## Maximum atomic spin moment and mean nearest-neighbour distance for a set of crystals of four elements

The table below gives the calculated maximum atomic spin moment and mean nearest-neighbour distance of 11 crystals of four elements, obtained with PBE in VASP.

```
crystal      structure  max. spin moment of an atom (μB)  mean nearest-neighbour distance (Å)
Ti6CrSiC4        P-6m2                             2.486                                 2.22
Ba2HfCrO6       P4/mmm                             1.945                                 2.16
KNaCo4Se4         C2/m                             0.950                                 2.53
Ta2AlCo8Ir          Cm                             1.213                                 2.53
Ta4Al3Co8Ag     I4/mmm                             0.652                                 2.52
LiFePO4            R-3                             3.502                                 1.67
Li2NbMn3O8        C2/m                             3.530                                 1.93
Ta2AlCo4Ag        Cmmm                             0.293                                 2.54
MnZnCrAl9        P-6m2                             1.587                                 2.60
MnCoSn2O6           R3                             4.407                                 2.07
Mg2TiMnO6       P4/mmm                             2.624                                 2.01
```

The largest maximum atomic spin moment belongs to MnCoSn2O6 (4.407 μB), the smallest maximum atomic spin moment to Ta2AlCo4Ag (0.293 μB). On the whole, the maximum atomic spin moment is smaller where the mean nearest-neighbour distance is larger. One exception is MnZnCrAl9, whose mean nearest-neighbour distance of 2.60 Å is larger than the 2.52 Å of Ta4Al3Co8Ag, whilst its maximum atomic spin moment, 1.587 μB, is larger than 0.652 μB. Likewise, MnCoSn2O6 has a larger mean nearest-neighbour distance than LiFePO4 (2.07 Å and 1.67 Å respectively), although the maximum atomic spin moment of MnCoSn2O6, 4.407 μB, is larger than that of LiFePO4, 3.502 μB. Averaged over the 5 crystals that contain oxygen, the maximum atomic spin moment is 3.202 μB. For the others it is 1.197 μB.